I ran PBE calculations in CP2K 2026.2 for 11 crystals that contain bismuth, and the table collects the resulting maximum zone-centre phonon frequency without LO shift, bulk modulus and mean nearest-neighbour distance.

| crystal | max. phonon at Γ, no LO shift (cm⁻¹) | bulk modulus (GPa) | mean nearest-neighbour distance (Å) |
|---|---|---|---|
| BiVO4 (P2/m) | 677.04 | 147.2 | 1.96 |
| Al4BiP3 (Amm2) | 418.80 | 65.8 | 2.43 |
| Al2InBi3 (P3m1) | 273.47 | 36.2 | 2.81 |
| Sc2PdPtBi2 (R3m) | 225.08 | 92.1 | 2.82 |
| Al2InBi3 (I-4m2) | 288.53 | 36.4 | 2.82 |
| PtBi4 (P4/nbm) | 105.09 | 57.4 | 2.97 |
| La2PdPtBi2 (R3m) | 138.47 | 73.2 | 3.02 |
| Au2Bi (cubic Laves) | 172.75 | 105.3 | 3.02 |
| LaAgBiSb (P4/nmm) | 138.37 | 58.2 | 3.11 |
| LuBi (rock salt) | 117.69 | 55.9 | 3.12 |
| AlGaBi2 (P4/mmm) | 135.30 | 45.8 | 3.26 |

The maximum zone-centre phonon frequencies without LO shift range from 105.09 cm⁻¹ for PtBi4 up to 677.04 cm⁻¹ for BiVO4. I see a general tendency for the mean nearest-neighbour distance to be smaller when the maximum zone-centre phonon frequency without LO shift is higher. It is a tendency, not a law. LaAgBiSb and PtBi4 break the pattern. With 138.37 cm⁻¹, LaAgBiSb has the higher maximum zone-centre phonon frequency without LO shift (against 105.09 cm⁻¹ for PtBi4), while its mean nearest-neighbour distance of 3.11 Å is larger than the 2.97 Å of PtBi4.